The distance to the site's neighbours, substitution energy and change in volume per atom of 11 point defects in crystals that contain aluminium were calculated with PBE, using VASP, and are collected in the table.

```
crystal,crystal structure,defect,mean distance to neighbours (Å),substitution energy (eV),change in volume (%)
Al2O3,R-3,"Si-doped, cell of 40 atoms",1.99,5.126,1.6
Al4GaInN6,P3m1,"Zn-doped, cell of 36 atoms",2.06,4.216,0.9
AlIn5N6,P3m1,"C-doped, cell of 36 atoms",2.17,2.891,0.3
Al3B2P5,Imm2,"S-doped, cell of 30 atoms",2.37,0.586,1.4
Hf2Al3Cu,R-3m,"Zn-doped, cell of 24 atoms",2.60,0.520,-0.3
AlGa2As2N,Imm2,"Bi-doped, cell of 30 atoms",2.64,1.696,2.4
BaSrAl8,C2/m,"Zn-doped, cell of 30 atoms",2.65,-0.205,-0.5
BaMg2Al2,Cm,"Si-doped, cell of 30 atoms",2.77,-0.358,-1.1
ZnAl2,P-3m1,"Mg-doped, −3% biaxial strain in the (0001) plane, cell of 27 atoms",2.84,-0.030,0.7
TaNbAl6,P4/mmm,"Hg-doped, cell of 32 atoms",2.88,1.547,1.6
Zr2AlN,P6_3/mmc,"In-doped, cell of 32 atoms",3.15,0.148,0.9
```

With 2.4 %, Bi-doped AlGa2As2N shows the largest change in volume per atom of the crystals listed, whereas Si-doped BaMg2Al2 shows the smallest change in volume per atom, -1.1 %. For the majority of entries, a higher substitution energy is accompanied by a larger change in volume per atom. Comparing Zn-doped Al4GaInN6 with Hg-doped TaNbAl6 gives a counterexample. The substitution energy of Zn-doped Al4GaInN6 (4.216 eV) exceeds that of Hg-doped TaNbAl6 (1.547 eV), while the change in volume per atom of Zn-doped Al4GaInN6 (0.9 %) is smaller than that of Hg-doped TaNbAl6 (1.6 %).

All defects are taken as neutral. Their energies are given for atoms exchanged with the pure elements.